# Density of states near the Fermi level and work function of films that contain aluminium

The table below lists the density of states near the Fermi level and work function of 6 films that contain aluminium, calculated with LDA in SIESTA. Before these calculations, all structures had already been relaxed with PBE.

```
crystal,crystal structure,film,DOS within 0.2 eV of the Fermi level (states/eV per atom),work function (eV)
Al2WMoSi2(100),–,"8 Å, Al at the surface",0.79,3.2
ZrAlNi(10-10),P-62m,17.9 Å,0.65,3.5
Li3Al2(0001),R-3m,4.7 Å,0.56,2.3
Sc2AlAs3(001),Immm,5.7 Å,0.55,4.0
Al2Ni(001),Immm,12.0 Å,0.51,4.0
Al2Ga(001),I4/mmm,17.6 Å,0.40,4.2
```

In most cases, the crystals with the larger work function showed the lower density of states near the Fermi level. Al2WMoSi2(100) and Li3Al2(0001) went against the tendency. The work function was larger for Al2WMoSi2(100) (3.2 eV) than for Li3Al2(0001) (2.3 eV), while the density of states near the Fermi level of Al2WMoSi2(100) (0.79 states/eV per atom) was higher than that of Li3Al2(0001) (0.56 states/eV per atom). Of the crystals in the table, Al2WMoSi2(100) had the highest density of states near the Fermi level (0.79 states/eV per atom) and Al2Ga(001) the lowest density of states near the Fermi level (0.40 states/eV per atom).